Maximum shift of a host atom, outward shift of the neighbours and defect formation energy of germanium vacancies in crystals that contain germanium

All values in the table are calculated. They cover the maximum shift of a host atom, outward shift of the neighbours and defect formation energy of 14 germanium vacancies in crystals that contain germanium and come from SevenNet-0 runs in SevenNet 0.13.0.

```
crystal    crystal structure                                                                               defect  max. shift of a host atom (Å)  mean outward shift of neighbours (Å)  defect formation energy (eV)
ZnCdGe2O6                 R3                                           Ge vacancy (site 1 of 2), cell of 39 atoms                           0.52                                 0.291                           9.2
ZrHfGe2O8                I-4                                           Ge vacancy (site 1 of 2), cell of 23 atoms                           0.21                                 0.191                          10.9
Si3Ge3N8                  C2                                           Ge vacancy (site 2 of 2), cell of 27 atoms                           0.21                                 0.121                           8.3
SiGeO4                  Cmmm                                                         Ge vacancy, cell of 23 atoms                           0.16                                 0.083                          10.9
GeO2                    Pbcn                                                         Ge vacancy, cell of 23 atoms                           0.14                                 0.069                           6.2
Ge3N4                  I-43d                                                         Ge vacancy, cell of 27 atoms                           0.09                                 0.035                           8.3
Mg4SiGe               P4/mmm                                                         Ge vacancy, cell of 23 atoms                           0.04                                -0.042                           2.0
Mg2Ge           antifluorite                                                         Ge vacancy, cell of 23 atoms                           0.05                                -0.047                           1.3
Si7Ge                  P-43m                                                         Ge vacancy, cell of 31 atoms                           0.24                                -0.238                           2.3
Ge                  P6_3/mmc                                           Ge vacancy (site 2 of 2), cell of 31 atoms                           0.33                                -0.295                           1.1
Si3Ge4                   R3m                                           Ge vacancy (site 6 of 8), cell of 41 atoms                           0.32                                -0.307                           1.4
SiGe7                  P-42m  Ge vacancy (site 1 of 3), −1.5% biaxial strain in the (001) plane, cell of 31 atoms                           0.38                                -0.341                           1.2
SiGe5Sn2                 R3m                                           Ge vacancy (site 1 of 5), cell of 31 atoms                           2.07                                -0.549                          -0.2
Si5Ge3                    Cm                                           Ge vacancy (site 1 of 3), cell of 31 atoms                           2.23                                -0.637                           1.9
```

Crystals with a higher defect formation energy tend to have a larger outward shift of the neighbours as well. One exception is the Ge vacancy in Si5Ge3, whose defect formation energy of 1.9 eV is higher than the 1.1 eV of the Ge vacancy in Ge, whilst its outward shift of the neighbours, -0.637 Å, is smaller than -0.295 Å. The mean defect formation energy is 9.3 eV for the 4 crystals that contain oxygen and 2.8 eV for the others.

Defect energies refer to neutral defects, with atoms exchanged with the pure elements.